# Elastic constant C11 and density of states near the Fermi level of crystals that contain iridium

For 15 crystals that contain iridium I computed the elastic constant C11 and density of states near the Fermi level with r2SCAN in the unnamed plane-wave code, and the results are collected in the table below.

<table>
<tr><th>crystal</th><th>structure</th><th>C11 (GPa)</th><th>DOS within 0.2 eV of the Fermi level (states/eV per atom)</th></tr>
<tr><td>IrPb</td><td>NiAs type</td><td>175.1</td><td>0.436</td></tr>
<tr><td>Ir3Sn2S2</td><td>R-3m</td><td>229.2</td><td>0.357</td></tr>
<tr><td>ZrIrP2</td><td>P4/nmm</td><td>230.6</td><td>0.409</td></tr>
<tr><td>Al3CuIr</td><td>P3m1</td><td>251.3</td><td>0.189</td></tr>
<tr><td>ThIr2</td><td>cubic Laves</td><td>294.5</td><td>0.911</td></tr>
<tr><td>Ir2Sb</td><td>antifluorite</td><td>326.6</td><td>0.312</td></tr>
<tr><td>IrO2</td><td>rutile</td><td>338.6</td><td>0.473</td></tr>
<tr><td>ScIr2</td><td>cubic Laves</td><td>340.7</td><td>0.601</td></tr>
<tr><td>CuAgRhIr</td><td>P3m1</td><td>363.2</td><td>0.873</td></tr>
<tr><td>Cu2RhIr</td><td>P3m1</td><td>415.8</td><td>0.897</td></tr>
<tr><td>AlCuIr2</td><td>P3m1</td><td>432.6</td><td>0.794</td></tr>
<tr><td>Nb3Ir</td><td>Pm-3n</td><td>443.6</td><td>0.557</td></tr>
<tr><td>Pt2RhIr</td><td>P3m1</td><td>480.1</td><td>1.401</td></tr>
<tr><td>PtIr3</td><td>Cu3Au type</td><td>546.3</td><td>1.209</td></tr>
<tr><td>Ni2Ir7</td><td>P-31m</td><td>621.4</td><td>1.177</td></tr>
</table>

The elastic constant C11 spans from 175.1 GPa for IrPb up to 621.4 GPa for Ni2Ir7. As a rough rule in this table, the elastic constant C11 is higher for crystals whose density of states near the Fermi level is higher, although not every pair follows it. This does not hold for ThIr2 and Nb3Ir: the density of states near the Fermi level of ThIr2 is higher (0.911 states/eV per atom compared with 0.557 states/eV per atom), but its elastic constant C11 is lower, 294.5 GPa against 443.6 GPa.